These are calculated values, not measured ones: bulk modulus, Poisson's ratio, Debye temperature and density for 6 crystals of the CsCl type, computed with LDA using the unnamed code.

```
crystal,bulk modulus (GPa),Poisson's ratio,elastic Debye temperature (K),density (g/cm³)
WMo,313.27,0.30,412,15.2
MnMo,303.42,0.39,380,9.9
FeCo,248.02,0.32,511,9.0
MnFe,288.82,0.32,552,8.9
YRh,131.94,0.37,266,8.5
ScRh,166.64,0.34,364,7.8
```

The density ranges from 7.8 g/cm³ for ScRh up to 15.2 g/cm³ for WMo. There is a tendency for the bulk modulus to be higher where the density is higher. The trend breaks for FeCo and MnFe. Although FeCo has the higher density of the two (9.0 g/cm³ and 8.9 g/cm³), its bulk modulus is lower, at 248.02 GPa against 288.82 GPa.